### The distance to the site's neighbours and change in volume per atom of germanium-doped crystals

My calculations with PET-OMat-S in UPET gave the distance to the site's neighbours and change in volume per atom of the 19 germanium-doped crystals shown in the table.

```
crystal,crystal structure,defect,mean distance to neighbours (Å),change in volume (%)
MgZnSnO4,Imma,"Ge-doped, cell of 28 atoms",1.82,-2.51
AlGaB2N4,R3m,"Ge-doped, cell of 32 atoms",1.83,-0.99
TiO2,I4_1/amd,"Ge-doped, cell of 54 atoms",1.92,-0.25
SrSnO3,Imma,"Ge-doped, cell of 30 atoms",1.97,-2.65
Ba2TaAlO6,P4/mmm,"Ge-doped, cell of 40 atoms",2.00,0.23
Zn3GaInO6,R3m,"Ge-doped, cell of 44 atoms",2.01,-1.29
SiC,wurtzite,"Ge-doped, cell of 36 atoms",2.20,4.58
ZnSiN2,R3m,"Ge-doped, −1.2% biaxial strain in the (0001) plane, cell of 28 atoms",2.22,4.11
TiFeO3,R3c,"Ge-doped, cell of 40 atoms",2.24,0.97
AlP,Imm2,"Ge-doped, +0.8% biaxial strain in the (110) plane, cell of 32 atoms",2.44,0.69
ZnS,P6_3mc,"Ge-doped, cell of 32 atoms",2.46,1.38
YIr2Si2,I4/mmm,"Ge-doped, cell of 25 atoms",2.48,0.74
Ga2SbAs,P-4m2,"Ge-doped, cell of 32 atoms",2.48,-0.10
Al5InSb6,Pm,"Ge-doped, cell of 24 atoms",2.52,-1.73
Cu2AgSn,P-6m2,"Ge-doped, cell of 32 atoms",2.52,-1.37
Al2SbP,P-4m2,"Ge-doped, cell of 32 atoms",2.56,0.04
CoNi3Si8,Cmmm,"Ge-doped, cell of 24 atoms",2.58,1.24
Nb3Sn,Pm-3n,"Ge-doped, cell of 32 atoms",2.90,-1.07
SnPb3Se4,Pmn2_1,"Ge-doped, cell of 32 atoms",3.04,-0.62
```

Comparing the change in volume per atom with the distance to the site's neighbours, I did not see a consistent pattern in these crystals. The 4 crystals that contain silicon have a mean change in volume per atom of 2.67 %, while the others have a mean of −0.62 %. Of all the crystals in the table, Ge-doped SiC has the largest change in volume per atom (4.58 %) and Ge-doped SrSnO3 the smallest (−2.65 %).